Calculated Fermi velocity and density of states near the Fermi level of crystals of space group C2/m

Below are 10 crystals of space group C2/m. Their Fermi velocity and density of states near the Fermi level were calculated with LDA. The program was VASP. Before these calculations, all structures were relaxed with PBEsol. The mean atomic mass is not a result of the calculations. It follows from the formula.

\begin{tabular}{lrrr}
\hline
crystal & mean atomic mass (u) & mean Fermi velocity (×10⁵ m/s) & DOS within 0.2 eV of the Fermi level (states/eV per atom) \\
\hline
AlGa & 48 & 12.738 & 0.39 \\
Al3Cu & 36 & 11.131 & 0.35 \\
MgPb & 116 & 9.463 & 0.43 \\
IrRu & 147 & 6.599 & 0.90 \\
Ti2SiGe & 49 & 3.535 & 0.52 \\
CoPt2Rh & 138 & 2.863 & 1.56 \\
MnFe2Co & 56 & 2.746 & 1.69 \\
Mn2CoIr & 90 & 2.746 & 1.58 \\
AlCo & 43 & 2.310 & 0.88 \\
Fe3Ni & 57 & 2.063 & 1.69 \\
\hline
\end{tabular}

Crystals with a higher density of states near the Fermi level mostly have a lower Fermi velocity. An exception is CoPt2Rh. Its density of states near the Fermi level of 1.56 states/eV per atom is higher than the 0.88 states/eV per atom of AlCo. Its Fermi velocity of 2.863 ×10⁵ m/s is higher than the 2.310 ×10⁵ m/s of AlCo. Split the table into two groups. The 4 crystals that contain cobalt have a mean Fermi velocity of 2.666 ×10⁵ m/s. The rest have a mean of 7.588 ×10⁵ m/s. No crystal in the table has a Fermi velocity above that of AlGa, which is 12.738 ×10⁵ m/s. No crystal has one below that of Fe3Ni, which is 2.063 ×10⁵ m/s.